# Band gaps of crystals of space group P4/mmm

We calculated the band gaps of 16 crystals of space group P4/mmm with PBE0@PBE, using GPAW. The results are shown in the table below. The crystal structures used here were relaxed beforehand with a different method, PBEsol. Unlike the other columns, the mean atomic mass needs no calculation of this kind. We can work it out from the formula alone.

```
crystal     band gap (eV)  mean atomic mass (u)
BaHf2PbO6             5.6                 79.75
TaAlPb2O6             3.5                 71.83
KLiBr2                5.9                 51.46
BaSrZr2O6             5.8                 50.34
BaCa2Sn3O9            3.8                 47.84
K3Ta2NbO9             4.2                 47.74
K2TaSbO6              3.0                 47.69
BaZrGa2O6             4.1                 46.40
LaYGa2O6              5.5                 46.33
BaSrLi2Cl6            6.4                 45.15
K2NbSbO6              2.9                 38.89
SrZrAl2O6             4.3                 32.88
Ca2SO                 4.6                 32.05
MgZrAl2O6             4.6                 26.55
BaSrLi2H6             3.6                 24.49
NaLiH2                5.4                  7.99
```

Sorting the crystals by band gap does not bring any order into the mean atomic mass. In this table, the two properties are not clearly related. The crystal with the largest band gap is BaSrLi2Cl6 (6.4 eV), and the one with the smallest band gap is K2NbSbO6 (2.9 eV). It helps to compare groups. Among the 3 crystals that contain tantalum, the band gap averages 3.6 eV, whereas the remaining crystals average 4.8 eV. It is instructive to compare BaHf2PbO6 with LaYGa2O6. Their band gap is almost the same (5.6 eV and 5.5 eV), yet the mean atomic mass is 79.75 u for BaHf2PbO6 and 46.33 u for LaYGa2O6.